Distance to the site's neighbours, gap between filled and empty levels and change in volume per atom across point defects in crystals that contain barium

Below are 10 point defects in crystals that contain barium. For each, distance to the site's neighbours, gap between filled and empty levels and change in volume per atom were computed with HSE06 in the unnamed plane-wave code.

| crystal | crystal structure | defect | mean distance to neighbours (Å) | gap between filled and empty levels (eV) | change in volume (%) |
|---|---|---|---|---|---|
| Ba2SiTe4 | P2_1/m | La-doped, cell of 28 atoms | 3.3728 | 0.000 | −2.43 |
| Ba3SrTa2O9 | P6_3/m | Se-doped, cell of 30 atoms | 2.8034 | 3.457 | 3.24 |
| BaTiO3 | Amm2 | Y-doped, cell of 40 atoms | 2.7418 | 0.000 | −3.19 |
| BaSi2 | Pnma | Pt-doped, cell of 24 atoms | 2.5024 | 0.000 | −0.54 |
| Ba2In2O5 | Ima2 | S-doped, cell of 36 atoms | 2.4284 | 2.115 | 3.53 |
| BaScCuSe3 | Cmcm | As-doped, cell of 36 atoms | 2.3851 | 0.000 | −0.03 |
| BaWO4 | I4_1/a | 12.5% Se | 2.3320 | 4.273 | 17.15 |
| BaSnO3 | cubic perovskite | 4.17% S | 2.3110 | 1.803 | 3.26 |
| Ba3V2O8 | R-3m | 3.12% P | 2.2291 | 1.688 | 3.56 |
| Ba2LaRuO6 | P-1 | N-doped, cell of 40 atoms | 1.6367 | 1.786 | 0.54 |

The mean gap between filled and empty levels is 2.160 eV for the 7 crystals that contain oxygen, and 0.000 eV for the rest. Change in volume per atom and gap between filled and empty levels go together, as a rule. A larger change in volume per atom mostly comes with a larger gap between filled and empty levels. Exceptions exist. Take Ba3V2O8 with 3.12% P: its change in volume per atom, 3.56 %, is larger than that of Se-doped Ba3SrTa2O9, 3.24 %. Yet its gap between filled and empty levels, 1.688 eV, is smaller than that of Se-doped Ba3SrTa2O9, 3.457 eV.